### Band gap and effective electron mass of crystals that contain lead: calculated values

I ran r2SCAN calculations in VASP for 7 crystals that contain lead, and the table gives their band gap and effective electron mass. For the structures, I used the result of a relaxation with LDA done before these runs.

| crystal | band gap (eV) | electron mass (mₑ) |
|---|---|---|
| BaZr2PbO6 (Cm) | 4.028 | 0.64 |
| BaZr2PbO6 (Cmmm) | 3.623 | 0.61 |
| La2HfPbO6 (P2_1/c) | 3.111 | 0.83 |
| Si5PbN8 (Pm) | 2.005 | 0.57 |
| MgPbSe2 (R3m) | 1.337 | 0.48 |
| Ba2TiPbO6 (Amm2) | 1.148 | 0.44 |
| Cd2Hg3PbSe3S3 (P31m) | 0.659 | 0.10 |

Crystals with a larger effective electron mass mostly have a larger band gap as well. The tendency does not hold for La2HfPbO6 and BaZr2PbO6 (Cm). With 0.83 mₑ against 0.64 mₑ, La2HfPbO6 has the larger effective electron mass, but its band gap, 3.111 eV, is smaller than that of BaZr2PbO6 (Cm), 4.028 eV. The 4 crystals that contain oxygen have a mean band gap of 2.978 eV, the others a mean of 1.334 eV. In this set, BaZr2PbO6 (Cm) has the largest band gap and Cd2Hg3PbSe3S3 the smallest band gap, with values of 4.028 eV and 0.659 eV.